Calculated formation energy and lattice parameter a for crystals of the NiAs type

The numbers below are calculated, not measured: formation energy and lattice parameter a for 16 crystals of the NiAs type, obtained with SevenNet-0 in SevenNet 0.13.0.

```
crystal  formation energy (eV/atom)   a (Å)
CoCu                          0.134  2.4927
AlCo                         -0.314  2.7641
MoN                          -0.472  2.8694
TaN                          -0.972  2.9234
TaC                          -0.321  3.1010
TaS                          -0.731  3.2503
MoP                          -0.671  3.2710
TiS                          -1.443  3.2728
MnP                          -0.497  3.4700
AlP                          -0.430  3.5915
NiAs                         -0.299  3.6411
MnAs                         -0.243  3.6734
ZrAs                         -1.140  3.7412
AlSb                          0.013  4.0499
LaAs                         -1.452  4.2664
PtBi                         -0.277  4.4168
```

The lattice parameter a ranges from 2.4927 Å for CoCu up to 4.4168 Å for PtBi. Sorting by lattice parameter a doesn't put the formation energy values in any recognisable order for this table.